The table gives mean nearest-neighbour distance, density and formation energy for 9 crystals of two elements, calculated with PET-OMat-S in UPET 0.3.1.

| crystal | structure | mean nearest-neighbour distance (Å) | density (g/cm³) | formation energy (eV/atom) |
|---|---|---|---|---|
| NiW3 | Cu3Au type | 2.76 | 17.03 | 0.184 |
| FeNi3 | C2/m | 2.45 | 9.16 | -0.040 |
| IrRu3 | Pmm2 | 2.67 | 14.76 | -0.041 |
| IrRu2 | C2/c | 2.67 | 15.59 | -0.046 |
| NbP | zinc blende | 2.42 | 4.71 | -0.069 |
| Al9Ir2 | P2_1/c | 2.54 | 5.75 | -0.514 |
| HfTe | NiAs type | 2.92 | 10.88 | -0.556 |
| ZrS | zinc blende | 2.49 | 4.30 | -0.968 |
| YP | CsCl type | 3.01 | 4.74 | -1.093 |

The formation energy is highest for NiW3 and lowest for YP. Broadly, density rises with formation energy. The tendency fails for FeNi3 and IrRu2: formation energy -0.040 eV/atom against -0.046 eV/atom, density 9.16 g/cm³ against 15.59 g/cm³. The crystal with the higher formation energy, FeNi3, has the lower density.